The table covers 14 point defects in crystals that contain selenium. Each row gives the maximum gap near the Fermi level and maximum atomic spin moment as calculated with HSE06 in VASP 6.6.1. All geometries come from an earlier relaxation with rev-vdW-DF2.

| crystal | crystal structure | defect | max. gap near the Fermi level (eV) | max. spin moment of an atom (μB) |
|---|---|---|---|---|
| MoTeSe | P-3m1 | Te vacancy, cell of 23 atoms | 0.41 | 0.04 |
| W2SeS3 | P3m1 | W-on-S antisite (site 1 of 3), cell of 24 atoms | 0.62 | 1.82 |
| WMoTe3Se | P3m1 | Li interstitial, cell of 25 atoms | 0.69 | 0.46 |
| Ge4Se3S | Pm | 12.5% Al | 0.34 | 0.18 |
| In2SeS | P-6m2 | 12.5% P | 0.64 | 0.20 |
| Mo2TeSe3 | P3m1 | Mo-on-Se antisite (site 1 of 3), cell of 24 atoms | 0.74 | 2.04 |
| WMoSe4 | P-6m2 | Mo-on-Se antisite (next to 3 W), cell of 24 atoms | 0.74 | 1.92 |
| WMoSe2S2 | P-6m2 | Mo-on-Se antisite, cell of 24 atoms | 0.78 | 2.05 |
| WMo3Se8 | Pmm2 | Mo-on-Se antisite (site 1 of 4), cell of 24 atoms | 0.88 | 2.15 |
| GeSb2Se4 | – | Ge-on-Sb antisite (site 2 of 2), sheet, cell of 28 atoms | 0.55 | 0.13 |
| MoSeS | P6_3mc | Mo-on-S antisite, cell of 24 atoms | 0.84 | 2.12 |
| WMoTe2Se2 | P3m1 | Mo-on-Te antisite (next to 3 W), cell of 24 atoms | 0.45 | 1.67 |
| PdPtSe4 | P2_1/c | I-doped, cell of 24 atoms | 0.56 | 0.39 |
| PbSe | rock salt | Pb vacancy, cell of 31 atoms | 0.82 | 0.08 |

There is a tendency for the maximum atomic spin moment to be larger where the maximum gap near the Fermi level is larger. The Pb vacancy in PbSe has a larger maximum gap near the Fermi level than the W-on-S antisite in W2SeS3 (0.82 eV vs. 0.62 eV), yet the maximum atomic spin moment of the Pb vacancy in PbSe is smaller: 0.08 μB vs. 1.82 μB. The comparison of In2SeS with 12.5% P with the Mo-on-Te antisite in WMoTe2Se2 likewise goes against the trend. The maximum gap near the Fermi level of In2SeS with 12.5% P is larger (0.64 eV vs. 0.45 eV), yet the maximum atomic spin moment of In2SeS with 12.5% P is smaller (0.20 μB vs. 1.67 μB). Of all entries, the Mo-on-Se antisite in WMo3Se8 has the largest maximum gap near the Fermi level (0.88 eV), while the maximum gap near the Fermi level of Ge4Se3S with 12.5% Al is smallest (0.34 eV).